Crystals that contain iron: net spin moment per atom and Fermi velocity

For 9 crystals that contain iron, the net spin moment per atom and Fermi velocity were calculated at the r2SCAN level using VASP. The results are collected in the following table. The geometries used here come from an earlier relaxation with PBEsol.

```
crystal   structure  net moment per atom (μB)  mean Fermi velocity (×10⁵ m/s)
FeMoBiP        P3m1                     0.431                            3.06
CrFeNiCu       P4mm                     1.006                            2.75
CrFeTe2       P-3m1                     1.012                            4.34
ZnFe2Ni      P4/mmm                     1.511                            5.19
FeCoNi         I4mm                     1.762                            3.22
MnFe3          R-3m                     1.985                            3.29
Fe3Pd         Fm-3m                     2.283                            3.67
MnFeCo         I4mm                     2.364                            3.29
MnFe2Co        C2/m                     2.515                            2.67
```

Of all entries, MnFe2Co has the largest net spin moment per atom (2.515 μB) and FeMoBiP the smallest (0.431 μB). The net spin moment per atom and the Fermi velocity show no clear relation in this table. With net spin moment per atom values of 1.006 μB and 1.012 μB, CrFeNiCu and CrFeTe2 are almost equal in this respect. Their Fermi velocities, 2.75 ×10⁵ m/s and 4.34 ×10⁵ m/s, differ clearly. Of the crystals in the table, 3 contain manganese. Their mean net spin moment per atom is 2.288 μB, against 1.334 μB for the others.